Calculated lattice parameter a and formation energy in crystals with the rock-salt structure

Here 11 crystals with the rock-salt structure are listed with lattice parameter a and formation energy. These values were calculated in MACE with MACE-MPA-0. The mean atomic mass is taken from the formula, not from the calculations.

```
crystal  a (Å)  formation energy (eV/atom)  mean atomic mass (u)
BeO      3.654                       -2.39                  12.5
EuTe     6.526                       -1.71                 139.8
TaO      4.460                       -1.31                  98.5
LaSb     6.564                       -1.28                 130.3
NbC      4.502                       -0.55                  52.5
ZnSe     5.359                       -0.43                  72.2
InS      5.652                       -0.40                  73.4
CdTe     6.144                       -0.31                 120.0
GeSe     5.662                       -0.22                  75.8
MoC      4.356                        0.17                  54.0
SnC      4.753                        1.21                  65.4
```

- The mean atomic mass and the lattice parameter a tend to rise together in this table.
- One exception is TaO. Its mean atomic mass of 98.5 u exceeds the 72.2 u of ZnSe. Its lattice parameter a, 4.460 Å, is nevertheless smaller than the 5.359 Å of ZnSe.
- Split the table by whether the crystals contain carbon. The 3 that do have a mean lattice parameter a of 4.537 Å. The others have a mean of 5.503 Å.
- Of the crystals in the table, LaSb has the largest lattice parameter a, at 6.564 Å. The smallest lattice parameter a belongs to BeO, at 3.654 Å.